Density of states near the Fermi level and work function computed for films with (001) faces

For 14 films with (001) faces, the table reports density of states near the Fermi level and work function as obtained from calculations with vdW-DF-cx. These calculations were carried out in SIESTA 5.4.2. The geometries used here come from an earlier relaxation with PBEsol.

| crystal | crystal structure | film | DOS within 0.2 eV of the Fermi level (states/eV per atom) | work function (eV) |
|---|---|---|---|---|
| ScP(001) | rock salt | 10.5 Å | 0.129 | 4.349 |
| ZrHfN2(001) | I4_1/amd | 6.8 Å | 0.320 | 2.132 |
| PdSn4(001) | Ccce | 12.8 Å | 0.467 | 4.169 |
| Ni3Sn2Sb2(001) | C2/m | 5.1 Å | 0.574 | 4.196 |
| Zr2HfN3(001) | Immm | 4.8 Å | 0.623 | 2.674 |
| FeCo3(001) | – | 8 Å, Fe at the surface | 1.104 | 4.916 |
| FeCo2(001) | Cmcm | 10.2 Å | 1.146 | 4.811 |
| AlCo(001) | P2_13 | 9.1 Å | 1.154 | 4.415 |
| Co(001) | fcc | 12.1 Å | 1.183 | 4.473 |
| AlCo3(001) | – | 8 Å, Al at the surface | 1.210 | 4.590 |
| NiCu(001) | C2/m | 4.2 Å | 1.336 | 4.646 |
| Pd3Ir2(001) | Immm | 20.3 Å | 1.432 | 4.930 |
| NiPd3(001) | C2/c | 4.4 Å | 1.693 | 5.269 |
| Ni2Pt(001) | P2/m | 6.3 Å | 1.732 | 5.359 |

The data show a tendency for the work function and the density of states near the Fermi level to move together. A crystal with a larger work function mostly has a higher density of states near the Fermi level. A counterexample is found in ScP(001) and Zr2HfN3(001). With 4.349 eV against 2.674 eV, ScP(001) has the larger work function. With 0.129 states/eV per atom against 0.623 states/eV per atom, its density of states near the Fermi level is still lower than that of Zr2HfN3(001).

Across the table, the work function is largest for Ni2Pt(001) and smallest for ZrHfN2(001). The two values are 5.359 eV and 2.132 eV. ScP(001) and AlCo(001) have nearly the same work function, 4.349 eV and 4.415 eV. Their densities of states near the Fermi level differ clearly, at 0.129 states/eV per atom and 1.154 states/eV per atom.